Crystals that contain molybdenum, shortest interatomic distances

Calculated values, PBEsol in the unnamed code: shortest interatomic distances for 14 crystals that contain molybdenum, one row per crystal. Mean atomic masses follow from the formulas alone.

```
crystal	structure	shortest distance (Å)	mean atomic mass (u)
BaMoO3	cubic perovskite	2.005	56.3
Mo2C	Pbcn	2.084	68.0
MoN	P-6m2	2.166	55.0
NiMoP	P-62m	2.211	61.9
GaMo4S8	F-43m	2.282	54.6
MoRuP	Pnma	2.285	76.0
MoS2	3R-MoS2 type	2.380	53.4
Mo3S4	R-3	2.397	59.4
MoP	rock salt	2.450	63.5
Mo3Se4	R-3	2.523	86.2
MoP	CsCl type	2.577	63.5
MoRu3	P6_3/mmc	2.664	99.8
Mo3Te4	R-3	2.671	114.0
MoRh	Pmma	2.685	99.4
```

I get the smallest shortest interatomic distance for BaMoO3 (2.005 Å) and the largest shortest interatomic distance for MoRh (2.685 Å). The mean atomic mass and the shortest interatomic distance tend to rise together in this table, although a few rows break the pattern. Compare Mo2C and MoS2. The mean atomic mass of Mo2C is higher (68.0 u against 53.4 u), and still its shortest interatomic distance is smaller (2.084 Å against 2.380 Å). Going down the group in the series Mo3S4 2.397 Å, Mo3Se4 2.523 Å, Mo3Te4 2.671 Å, the shortest interatomic distance rises at each step.